## Computed volume per atom and lattice thermal conductivity at 300 K for a set of crystals of space group R-3m

We report the volume per atom and lattice thermal conductivity at 300 K of 6 crystals of space group R-3m, calculated at the PET-OMAD-S level with UPET.

```
crystal     volume per atom (Å³)  lattice thermal conductivity at 300 K (W/(m K))
NaCoO2                     9.299                                               31
Zn2GaIn3O8                12.139                                               13
KLaS2                     28.263                                                2
RbScO2                    14.370                                                7
Sc2AlIn2N5                11.144                                                7
Sc3InN4                   11.496                                               11
```

A higher lattice thermal conductivity at 300 K is, for the most part, accompanied by a smaller volume per atom. Zn2GaIn3O8 and Sc2AlIn2N5 run counter to this tendency. The lattice thermal conductivity at 300 K of Zn2GaIn3O8 (13 W/(m K)) exceeds that of Sc2AlIn2N5 (7 W/(m K)), whereas the volume per atom of Zn2GaIn3O8 (12.139 Å³) is larger than that of Sc2AlIn2N5 (11.144 Å³). The volume per atom is largest for KLaS2, at 28.263 Å³, and smallest for NaCoO2, at 9.299 Å³.